The mean nearest-neighbour distance and surface energy of 9 films with (001) faces were computed with MACE-MPA-0+D3(BJ) in MACE. The table collects the results.

```json
[
  {"crystal": "AgCl(001)", "crystal structure": "rock salt", "film": "8.4 Å", "mean nearest-neighbour distance (Å)": 2.75, "surface energy (J/m²)": 0.37},
  {"crystal": "MgS(001)", "crystal structure": "rock salt", "film": "7.8 Å", "mean nearest-neighbour distance (Å)": 2.53, "surface energy (J/m²)": 0.72},
  {"crystal": "YNbO4(001)", "crystal structure": "P2/c", "film": "5.3 Å", "mean nearest-neighbour distance (Å)": 1.95, "surface energy (J/m²)": 1.04},
  {"crystal": "Na2S(001)", "crystal structure": "Pnma", "film": "8.3 Å", "mean nearest-neighbour distance (Å)": 2.70, "surface energy (J/m²)": 0.68},
  {"crystal": "GeN2(001)", "crystal structure": "Pa-3", "film": "7.0 Å", "mean nearest-neighbour distance (Å)": 1.60, "surface energy (J/m²)": 1.26},
  {"crystal": "TiO2(001)", "crystal structure": "P2_1/c", "film": "5.0 Å", "mean nearest-neighbour distance (Å)": 1.83, "surface energy (J/m²)": 0.87},
  {"crystal": "ThGeO4(001)", "crystal structure": "I4_1/a", "film": "14.3 Å", "mean nearest-neighbour distance (Å)": 1.88, "surface energy (J/m²)": 1.12},
  {"crystal": "ScAlO3(001)", "crystal structure": "C2/m", "film": "6.4 Å", "mean nearest-neighbour distance (Å)": 1.93, "surface energy (J/m²)": 1.29},
  {"crystal": "AgP2(001)", "crystal structure": "P2_1/c", "film": "7.1 Å", "mean nearest-neighbour distance (Å)": 2.25, "surface energy (J/m²)": 1.16}
]
```

The surface energy is highest for ScAlO3(001) and lowest for AgCl(001). The mean nearest-neighbour distance tends to fall as the surface energy rises. An exception is AgP2(001). Its surface energy is higher than that of TiO2(001) (1.16 J/m² against 0.87 J/m²), but its mean nearest-neighbour distance is larger: 2.25 Å against 1.83 Å.